Table of maximum shift of a host atom and outward shift of the neighbours for point defects in crystals that contain indium

The table below lists the maximum shift of a host atom and outward shift of the neighbours of 7 point defects in crystals that contain indium, all calculated with PBE in VASP.

```
crystal      crystal structure                                                                       defect  max. shift of a host atom (Å)  mean outward shift of neighbours (Å)
In2CdO4                 spinel                                                 In vacancy, cell of 27 atoms                           0.27                                 0.248
Al2In3As3P2                R3m                   In-on-P antisite (next to 1 Al and 3 In), cell of 30 atoms                           0.33                                 0.192
Sc3AlIn2N6                P3m1                                    N vacancy (site 4 of 6), cell of 35 atoms                           0.20                                 0.125
GaInSb2                    R3m                                          Sb-on-In antisite, cell of 28 atoms                           0.14                                 0.093
Al2GaInN4                   Pm                                          Al-on-Ga antisite, cell of 32 atoms                           0.06                                −0.055
GaInSbP                   Pmm2  P-on-Sb antisite, −1.6% biaxial strain in the (001) plane, cell of 32 atoms                           0.21                                −0.206
GaIn2SbAs2                P3m1                                  In vacancy (next to 4 As), cell of 23 atoms                           0.32                                −0.296
```

Within this table, knowing the outward shift of the neighbours doesn't help much in guessing the maximum shift of a host atom. The In-on-P antisite in Al2In3As3P2 has the largest maximum shift of a host atom in the table at 0.33 Å, and the Al-on-Ga antisite in Al2GaInN4 the smallest at 0.06 Å. Averaged over the 4 crystals that contain gallium, the maximum shift of a host atom is 0.18 Å. For the rest it is 0.27 Å.